Computed minimum optical phonon frequency and band gap across crystals of three elements

Calculations with revTPSS in VASP give the minimum optical phonon frequency and band gap shown here. The set holds 11 crystals of three elements.

| crystal | structure | min. optical phonon at Γ (cm⁻¹) | band gap (eV) |
|---|---|---|---|
| PbTiO3 | cubic perovskite | -90 | 1.65 |
| InB3P4 | P-43m | 119 | 0.00 |
| InBN2 | P-4m2 | 231 | 0.57 |
| Li2ClF | P4/mmm | -247 | 6.75 |
| SrTiO3 | cubic perovskite | 118 | 1.91 |
| Al2SbP | R3m | 69 | 0.53 |
| LuAgS2 | R-3m | 63 | 1.82 |
| In2AsP | P-4m2 | 54 | 0.20 |
| BaPbO3 | cubic perovskite | 65 | 0.00 |
| Ga2SbAs | P-4m2 | 59 | 0.00 |
| Lu4Bi3P | Pm-3m | 23 | 0.00 |

InBN2 has the highest minimum optical phonon frequency in the table, at 231 cm⁻¹. Li2ClF has the lowest minimum optical phonon frequency, at -247 cm⁻¹. Compare band gap with minimum optical phonon frequency. No clear pattern emerges in this table. Group the crystals by whether they contain indium. There are 3 that do, with a mean minimum optical phonon frequency of 135 cm⁻¹. The others have a mean of 8 cm⁻¹.

Look at the signs in this table. A negative frequency here stands for an imaginary one. Imaginary frequencies mean the structure is not stable in this form.